Calculations with PBEsol, run in the unnamed plane-wave code, supply the basal-plane phonon-limited resistivity at 300 K, density and density of states near the Fermi level of the 14 elemental crystals in the table.

| crystal | structure | basal-plane phonon-limited resistivity at 300 K (μΩ cm) | density (g/cm³) | DOS within 0.2 eV of the Fermi level (states/eV per atom) |
|---|---|---|---|---|
| Pd | R-3m | 12.4 | 12.1 | 2.2 |
| Pt | R-3m | 13.4 | 21.5 | 1.8 |
| Y | R-3m | 57.7 | 4.8 | 1.5 |
| Y | P6_3/mmc | 56.9 | 4.8 | 1.5 |
| Ca | hcp | 9.5 | 1.6 | 1.2 |
| Ba | bcc | 30.4 | 3.9 | 1.2 |
| Pt | I4/mmm | 4.6 | 21.3 | 1.1 |
| Ru | R-3m | 8.6 | 12.6 | 0.9 |
| Sn | I4_1/amd | 8.6 | 7.3 | 0.5 |
| Si | I4_1/amd | 5.4 | 3.1 | 0.4 |
| Cu | P6_3/mmc | 2.0 | 9.3 | 0.3 |
| Au | P6_3/mmc | 2.7 | 19.2 | 0.3 |
| Au | R-3m | 2.8 | 19.2 | 0.3 |
| Au | I4/mmm | 2.4 | 19.2 | 0.3 |

The basal-plane phonon-limited resistivity at 300 K ranges from 2.0 μΩ cm for Cu to 57.7 μΩ cm for Y (R-3m). On the whole, the basal-plane phonon-limited resistivity at 300 K grows with the density of states near the Fermi level: where the density of states near the Fermi level is higher, the basal-plane phonon-limited resistivity at 300 K is mostly higher too.

Pd and Y (R-3m) run against this trend: Pd has the higher density of states near the Fermi level (2.2 states/eV per atom against 1.5 states/eV per atom), yet its basal-plane phonon-limited resistivity at 300 K is lower, 12.4 μΩ cm against 57.7 μΩ cm. We also find the reverse behaviour for Pt (I4/mmm) and Sn: the density of states near the Fermi level of Pt (I4/mmm) (1.1 states/eV per atom) is higher than that of Sn (0.5 states/eV per atom), but the basal-plane phonon-limited resistivity at 300 K of Pt (I4/mmm) (4.6 μΩ cm) is lower than that of Sn (8.6 μΩ cm).